We calculated the volume per atom and net spin moment per atom of 14 crystals of three elements with PBE, running the calculations in VASP. The table gathers the results. Note the difference in origin: the mean atomic mass follows from the formula, not from the calculations.

```
crystal,structure,volume per atom (Å³),mean atomic mass (u),net moment per atom (μB)
ZrMnO3,R-3,12.4,39,0.00
Cr2RuB2,Cmcm,9.6,45,0.10
Co15Ni8B6,Fm-3m,9.7,49,0.75
SrCa4Co5,P2_1/m,23.2,54,0.51
Cr10Ge6B,P-31m,12.6,57,0.62
Ni2SiGe2,P6_3/mmc,14.4,58,0.00
Co6Ge4C,P6_3/mmc,12.5,60,0.00
Y2Ga2Fe15,R-3m,13.3,61,1.48
LuCoSi2,Immm,15.6,73,0.00
TaCo6Mo,P4/mmm,11.7,79,0.15
MnNi9Pt2,Cmmm,12.0,81,0.82
LiIn4Ni,I4/mcm,20.7,87,0.00
Lu3Fe2Si3,Cmcm,17.2,90,0.00
Gd3InN,Pm-3m,23.3,120,4.28
```

Plotting mean atomic mass against net spin moment per atom for these crystals would give no clear trend.